### Calculated mean nearest-neighbour distance and density of crystals of two elements

I calculated the mean nearest-neighbour distance and density of 16 crystals of two elements with SevenNet-l3i5+D3(BJ), using SevenNet, and the values are collected below. The mean atomic mass is taken from the formula and is not an output of the calculations.

| crystal | mean nearest-neighbour distance (Å) | density (g/cm³) | mean atomic mass (u) |
|---|---|---|---|
| Ag2O (Pn-3m) | 2.073 | 7.017 | 77.25 |
| Sc2O3 (R3m) | 2.052 | 3.727 | 27.58 |
| PbO (Pbcm) | 2.264 | 9.479 | 111.60 |
| CdS (NiAs type) | 2.725 | 5.931 | 72.23 |
| HfO2 (P6_222) | 1.947 | 4.702 | 70.16 |
| HfS2 (CdI2 type) | 2.537 | 6.204 | 80.87 |
| HgBr (I4/mmm) | 2.603 | 7.582 | 140.25 |
| CO2 (P3_121) | 1.397 | 3.241 | 14.67 |
| Al2O3 (R-3c) | 1.862 | 3.943 | 20.39 |
| RbBr (CsCl type) | 3.563 | 3.942 | 82.69 |
| CoSi (P2_13) | 2.301 | 6.878 | 43.51 |
| SnSe2 (I-42d) | 2.567 | 4.978 | 92.22 |
| GaAs (zinc blende) | 2.461 | 5.235 | 72.32 |
| Ta2O5 (Cmmm) | 1.944 | 7.479 | 63.13 |
| InS (R3m) | 2.528 | 4.564 | 73.44 |
| In2O3 (Ia-3) | 2.155 | 6.873 | 55.53 |

Most crystals with a higher mean atomic mass also have a larger mean nearest-neighbour distance. Compared with CdS, PbO has a higher mean atomic mass (111.60 u against 72.23 u) and still a mean nearest-neighbour distance that is smaller (2.264 Å against 2.725 Å). RbBr has the largest mean nearest-neighbour distance in the table (3.563 Å), and CO2 has the smallest mean nearest-neighbour distance (1.397 Å).